Crystals that contain tin: minimum direct gap and effective hole mass

What follows is a table of minimum direct gap and effective hole mass for 10 crystals that contain tin, computed with LAK in VASP. All calculations start from structures already relaxed with PBE.

```
crystal,structure,minimum direct gap (eV),hole mass (mₑ)
Cu4SnAs10,R3m,0.65,0.284
SnPb4Te4Se,Imm2,0.81,0.106
Cd3Sn3Se5S,P3m1,1.15,0.983
Ti3SnPb2O9,P4/mmm,1.81,0.526
Cs2SnPbBr3Cl3,Pm,1.92,0.240
Ba3Ti2SnO9,P4/mmm,2.48,1.248
Hf3SnPb2O9,P4/mmm,2.75,0.553
HfAl2SnO6,P4/mmm,2.76,0.414
ScGaSnO5,P2/m,2.90,5.438
AlGaSnO5,P2/m,2.95,3.863
```

There is a tendency for minimum direct gap and effective hole mass to rise together: where the minimum direct gap is larger, the effective hole mass is usually larger too. HfAl2SnO6 goes against this: its minimum direct gap is larger than that of Cd3Sn3Se5S (2.76 eV against 1.15 eV), yet its effective hole mass is smaller, 0.414 mₑ against 0.983 mₑ. The 6 crystals that contain oxygen have a mean minimum direct gap of 2.61 eV, the others one of 1.13 eV.